### Formation energy, volume per atom and density across crystals that contain niobium

Take 10 crystals that contain niobium. Their formation energy, volume per atom and density, as listed below, were obtained from PBE calculations in GPAW.

| crystal | structure | formation energy (eV/atom) | volume per atom (Å³) | density (g/cm³) |
|---|---|---|---|---|
| K2TaNbS6 | Fm-3m | -0.9939 | 23.062 | 3.920 |
| Ta3NbP4 | Pmm2 | -0.9778 | 15.982 | 9.866 |
| NbN | zinc blende | -0.7440 | 13.419 | 6.615 |
| TaNbMo2As4 | Pm | -0.3904 | 17.230 | 9.221 |
| KNbH3 | cubic perovskite | 0.2410 | 12.586 | 3.563 |
| ZrNb2Pb3O9 | Cmm2 | -2.1364 | 14.034 | 8.224 |
| NbBrO2 | P4/mmm | -2.0201 | 19.950 | 4.262 |
| Nb2AsP | Cm | -0.8685 | 16.816 | 7.201 |
| Ti2NbMoC4 | P2/m | -0.6404 | 10.465 | 6.598 |
| TaNbO4 | P-42_1m | -2.5576 | 11.969 | 7.812 |

Does the formation energy follow the volume per atom? In this table, not in any clear way. K2TaNbS6 has the largest volume per atom here, 23.062 Å³. Ti2NbMoC4 has the smallest, 10.465 Å³.

PBE usually gives volumes slightly larger than measured. So its densities come out slightly too low. These numbers do not show which crystals can actually be made. A few of them exist only on paper.